## Calculated elastic constant C13 and density of crystals of space group P3m1

The table below lists the elastic constant C13 and density of 9 crystals of space group P3m1, calculated with PET-OMat-S in UPET.

| crystal | C13 (GPa) | density (g/cm³) |
|---|---|---|
| SiSnP2 | 1 | 3.083 |
| GePbAsN | 16 | 7.704 |
| ZnCd7Te8 | 22 | 5.476 |
| La2AsN | 50 | 5.169 |
| MgHgO2 | 59 | 7.095 |
| NbSi3C4 | 79 | 4.076 |
| FeCoNi | 85 | 8.659 |
| Ni2Cu3Pd4Sn3 | 95 | 9.961 |
| NbAl2Co8Ag | 111 | 8.078 |

Where the elastic constant C13 is higher, the density is mostly higher as well. Not every pair follows the pattern. For NbSi3C4 and GePbAsN, the elastic constants C13 are 79 GPa and 16 GPa, so NbSi3C4 has the higher elastic constant C13, yet the densities are 4.076 g/cm³ and 7.704 g/cm³, and the density of NbSi3C4 is the lower one.